## Crystals that contain gallium: density, volume per atom and band gap

The table below lists density, volume per atom and band gap for 9 crystals that contain gallium. All values were calculated at the LDA level with VASP. The calculated densities are expected to be slightly high, since LDA usually gives slightly smaller volumes than measured.

| crystal | structure | density (g/cm³) | volume per atom (Å³) | band gap (eV) |
|---|---|---|---|---|
| GaAgTe2 | P3m1 | 6.09 | 29.5 | 0.00 |
| AlGa3Sb4 | R3m | 5.35 | 28.1 | 0.22 |
| GaIn7As8 | Pm | 5.70 | 26.8 | 0.00 |
| Ga2In2SbAs3 | Pm | 5.70 | 26.1 | 0.00 |
| GaGeSbS4 | I-4m2 | 4.68 | 19.9 | 0.00 |
| YScGaInN4 | P2/m | 6.64 | 11.7 | 1.45 |
| ScAl2GaN4 | Pm | 4.12 | 11.3 | 3.35 |
| ScGa2InO6 | P-6m2 | 5.98 | 11.0 | 1.92 |
| Sc2GaN3 | Immm | 5.36 | 10.4 | 0.70 |

In general, the volume per atom is smaller where the band gap is larger. The relation is a tendency, not a rule. AlGa3Sb4 and GaGeSbS4 do not follow this tendency. AlGa3Sb4 has the larger band gap (0.22 eV against 0.00 eV), but its volume per atom (28.1 Å³) is larger than that of GaGeSbS4 (19.9 Å³).